# Density of states near the Fermi level, maximum atomic spin moment and work function of films that contain platinum from calculation

Here we gather the calculated density of states near the Fermi level, maximum atomic spin moment and work function of 12 films that contain platinum. Every value was obtained with PBE using VASP 6.6.1.

| crystal | crystal structure | film | DOS within 0.2 eV of the Fermi level (states/eV per atom) | max. spin moment of an atom (μB) | work function (eV) |
|---|---|---|---|---|---|
| Ni2PdPt(110) | Pmmm | 6.5 Å | 1.674 | 0.905 | 5.15 |
| CoNiPt(010) | Imm2 | 7.3 Å | 1.434 | 1.981 | 4.88 |
| Pd2Pt2Ru(100) | – | 8 Å, Ru at the surface | 1.554 | 1.101 | 4.93 |
| Ni3Pt2(100) | C2/m | 11.2 Å | 1.581 | 0.841 | 5.24 |
| FeNi2Pt(11-20) | P-6m2 | 6.6 Å | 1.118 | 3.025 | 4.61 |
| CoPt(11-20) | R-3m | 4.1 Å | 1.536 | 2.067 | 4.96 |
| Fe2Co2NiPt(110) | P4/mmm | 6.1 Å | 0.937 | 2.978 | 4.88 |
| Fe2CoPt(010) | Immm | 8.5 Å | 1.030 | 2.953 | 5.03 |
| Fe2PdPt(110) | Pmmm | 6.6 Å | 0.883 | 3.069 | 4.86 |
| AlCoNi3Pt(100) | – | 13 Å, Al at the surface | 1.146 | 1.813 | 4.72 |
| FeHgPt2(110) | P4/mmm | 4.1 Å | 0.758 | 3.257 | 4.87 |
| NiPt(100) | – | 9 Å, Pt at the surface | 1.631 | 0.829 | 5.41 |

Of all the crystals in the table, NiPt(100) has the largest work function, at 5.41 eV, whereas FeNi2Pt(11-20) has the smallest work function, at 4.61 eV. Crystals with a larger maximum atomic spin moment tend to have a smaller work function, although this is a tendency rather than a strict rule.

Compare Fe2Co2NiPt(110) with AlCoNi3Pt(100): Fe2Co2NiPt(110) has the larger maximum atomic spin moment, 2.978 μB against 1.813 μB, while its work function of 4.88 eV is larger than the 4.72 eV of AlCoNi3Pt(100). The same reversal appears when Fe2CoPt(010) is compared with CoNiPt(010). The maximum atomic spin moment of Fe2CoPt(010), 2.953 μB, is larger than that of CoNiPt(010), 1.981 μB, whereas the work function of Fe2CoPt(010) is larger, at 5.03 eV against 4.88 eV. The 5 crystals that contain iron have a mean work function of 4.85 eV, compared with 5.04 eV for the remaining ones.